We calculated band gap, elastic constant C33 and transverse speed of sound for 7 crystals of space group P3m1. The method was PBE, and the program was the unnamed code.

| crystal | band gap (eV) | C33 (GPa) | transverse speed of sound (km/s) |
|---|---|---|---|
| WSi3C4 | 0.00 | 506.6 | 5.0 |
| Sc3Ga5N8 | 1.93 | 246.6 | 3.7 |
| CaTiSO2 | 1.35 | 180.3 | 3.5 |
| Zn2Cd2SeS3 | 0.65 | 109.6 | 2.2 |
| Mg3TeS2 | 1.31 | 81.2 | 2.4 |
| Ca2CdHgS4 | 0.88 | 64.5 | 1.5 |
| Cd3Te2Se | 0.25 | 63.7 | 1.6 |

On the whole, the elastic constant C33 follows the transverse speed of sound upward. The tendency does not hold for Mg3TeS2 and Zn2Cd2SeS3. Mg3TeS2 has a higher transverse speed of sound (2.4 km/s vs. 2.2 km/s). Its elastic constant C33 is nonetheless lower (81.2 GPa vs. 109.6 GPa). The 3 crystals that contain cadmium have a mean elastic constant C33 of 79.3 GPa. The others average 253.7 GPa. The highest elastic constant C33 belongs to WSi3C4. The lowest belongs to Cd3Te2Se.